# Crystals of the Cu3Au type: density of states near the Fermi level, Fermi velocity and lattice parameter a

Below are the density of states near the Fermi level, Fermi velocity and lattice parameter a of 10 crystals of the Cu3Au type, as calculated using HSE06 in the unnamed plane-wave code. The mean atomic mass column comes from the formula alone and involves no calculation.

| crystal | DOS within 0.2 eV of the Fermi level (states/eV per atom) | mean Fermi velocity (×10⁵ m/s) | mean atomic mass (u) | a (Å) |
|---|---|---|---|---|
| TiAl3 | 0.49 | 5.861 | 32.20 | 3.9567 |
| Al3Pt | 0.36 | 8.028 | 69.01 | 3.9078 |
| NbRh3 | 0.36 | 6.914 | 100.41 | 3.8449 |
| TiIr3 | 0.49 | 5.732 | 156.13 | 3.8346 |
| PtRu3 | 0.74 | 7.538 | 124.57 | 3.7932 |
| VRh3 | 0.38 | 6.510 | 89.92 | 3.7521 |
| VRu3 | 0.85 | 5.868 | 88.54 | 3.7504 |
| TiNi3 | 0.26 | 2.931 | 55.99 | 3.5658 |
| Ni3Ge | 0.35 | 1.889 | 62.18 | 3.5290 |
| Ni3Si | 0.33 | 1.933 | 51.04 | 3.4612 |

At the top of the range for lattice parameter a is TiAl3, with 3.9567 Å. At the bottom is Ni3Si, with 3.4612 Å. On the whole, crystals with a higher Fermi velocity also have a larger lattice parameter a.

Compare PtRu3 with TiAl3: Fermi velocity 7.538 ×10⁵ m/s against 5.861 ×10⁵ m/s, lattice parameter a 3.7932 Å against 3.9567 Å. Here the higher Fermi velocity comes with a smaller lattice parameter a, contrary to the tendency. Another exception concerns VRh3 and TiIr3. Although VRh3 has the higher Fermi velocity of the two, 6.510 ×10⁵ m/s as opposed to 5.732 ×10⁵ m/s, its lattice parameter a of 3.7521 Å is smaller than the 3.8346 Å found for TiIr3.